# Calculated lattice parameter b, density and lattice parameter a of crystals of space group Fddd

We calculated the lattice parameter b, density and lattice parameter a of 8 crystals of space group Fddd with LDA as implemented in GPAW, and the values are collected in the table.

```
crystal  b (Å)  density (g/cm³)   a (Å)
Na2SO4    9.55              2.8  5.7626
In2Ru     8.70             10.5  5.1231
ZrSi2     8.56              5.1  5.0343
HfSi2     8.49              8.4  4.9819
TiSi2     8.14              4.2  4.7347
Ga2Ru     8.08              9.8  4.6879
MoSi2     7.94              6.5  4.5508
Al2Ru     7.93              6.4  4.6686
```

The largest lattice parameter a in the set belonged to Na2SO4, at 5.7626 Å, while MoSi2 had the smallest lattice parameter a, at 4.5508 Å. When the crystals were compared pairwise, the one with the larger lattice parameter a usually also had the larger lattice parameter b. The trend was broken by Al2Ru and MoSi2: although the lattice parameter a was larger for Al2Ru (4.6686 Å) than for MoSi2 (4.5508 Å), the lattice parameter b of Al2Ru was smaller, at 7.93 Å against 7.94 Å. In the series TiSi2 4.7347 Å, ZrSi2 5.0343 Å, HfSi2 4.9819 Å, where only one element changed down a group, the lattice parameter a did not change monotonically.